This table holds calculated bulk modulus, transverse speed of sound and longitudinal speed of sound for 7 crystals that contain mercury. I ran the calculations in VASP at the PBE+D3(BJ) level.

```
crystal      structure  bulk modulus (GPa)  transverse speed of sound (km/s)  longitudinal speed of sound (km/s)
HgPb2TeS2         P3m1                  27                               1.0                                2.21
ZnHgS2            P3m1                  63                               1.8                                3.87
Hg3SeS2             C2                  25                               1.3                                2.28
SrHgPBr           Pmm2                  24                               1.5                                2.71
HgSe       zinc blende                  48                               1.3                                2.88
MgHgS2            P3m1                  58                               1.7                                3.96
HgSe          wurtzite                  48                               1.2                                2.85
```

Crystals with a higher longitudinal speed of sound mostly have a higher bulk modulus as well. The tendency does not hold for SrHgPBr and HgPb2TeS2. The longitudinal speed of sound of SrHgPBr is higher (2.71 km/s against 2.21 km/s), but its bulk modulus (24 GPa) is lower than that of HgPb2TeS2 (27 GPa).